**Sheets that contain tellurium compared by electron affinity and mean nearest-neighbour distance**

The table lists electron affinity and mean nearest-neighbour distance for 6 sheets that contain tellurium, calculated with PBE+D3(BJ) in GPAW.

```json
[
  {"crystal": "InTe", "form": "parallel, Te over a hollow", "electron affinity (eV)": 3.978, "mean nearest-neighbour distance (Å)": 2.82},
  {"crystal": "MoTeS", "form": "single layer", "electron affinity (eV)": 3.895, "mean nearest-neighbour distance (Å)": 2.50},
  {"crystal": "Bi4AsTe4Cl", "form": "2 layers", "electron affinity (eV)": 4.696, "mean nearest-neighbour distance (Å)": 3.02},
  {"crystal": "Bi4Te5Se", "form": "2 layers", "electron affinity (eV)": 4.524, "mean nearest-neighbour distance (Å)": 3.03},
  {"crystal": "GaInTe2", "form": "single layer", "electron affinity (eV)": 3.884, "mean nearest-neighbour distance (Å)": 2.69},
  {"crystal": "Bi2Te2Se", "form": "parallel, Te over Se", "electron affinity (eV)": 4.567, "mean nearest-neighbour distance (Å)": 3.01}
]
```

The largest electron affinity in the table belongs to Bi4AsTe4Cl, at 4.696 eV. At the other end is GaInTe2, with 3.884 eV. There is a tendency for the electron affinity to be larger in crystals whose mean nearest-neighbour distance is larger.

Bi4Te5Se and Bi4AsTe4Cl go against this. The mean nearest-neighbour distance is 3.03 Å for Bi4Te5Se and 3.02 Å for Bi4AsTe4Cl, while the electron affinity is 4.524 eV for Bi4Te5Se and 4.696 eV for Bi4AsTe4Cl, so Bi4Te5Se has the smaller electron affinity despite its larger mean nearest-neighbour distance. A mean electron affinity of 4.596 eV holds for the 3 crystals that contain bismuth, compared with 3.919 eV for the others.